Listed below are the minimum direct gaps of 18 crystals that contain selenium. The numbers come from calculations with HSE06 as the method and VASP 6.6.1 as the code. The crystal structures were relaxed beforehand, with PBE. The mean atomic mass comes straight from the formula. It is not an output of the calculations.

```
crystal,minimum direct gap (eV),mean atomic mass (u)
Pb2SeS (P-4m2),1.52,131
MgZnSe2 (P3m1),2.65,62
Zn3Te2Se (P3m1),1.50,88
BeHg2Te2Se (I-4m2),0.62,124
Cd5Te3Se2 (Cm),1.22,110
HfSe2 (P4_2/nmc),0.92,112
BiSbSe3 (Pnma),1.47,114
MgPb4Te2Se3 (R3m),1.10,135
NaLi2ZrCuSe4 (P-42m),3.41,56
LuTa2BiSe8 (Cm),1.29,115
BiSbSe3 (C2),1.62,114
CdHgSeS (P3m1),0.73,106
CdHg2Te2Se (I-4m2),0.21,141
Pb2TeSe (R-3m),1.07,155
Mg4Se3S (Pm-3m),2.76,46
Mg4TeSeS2 (P3m1),2.27,46
Cd5Te3Se2 (I-4m2),1.25,110
Cd5Se3S2 (I-4m2),1.62,86
```

A rough rule holds in this set. A higher mean atomic mass tends to come with a smaller minimum direct gap. Treat it as a tendency only. Not every pair follows the trend. For Pb2SeS the mean atomic mass is 131 u and the minimum direct gap is 1.52 eV. For CdHgSeS they are 106 u and 0.73 eV. So Pb2SeS has the higher mean atomic mass, but its minimum direct gap is larger. For NaLi2ZrCuSe4 the minimum direct gap is 3.41 eV. No crystal in the table goes above that. For CdHg2Te2Se it is 0.21 eV, and none goes below.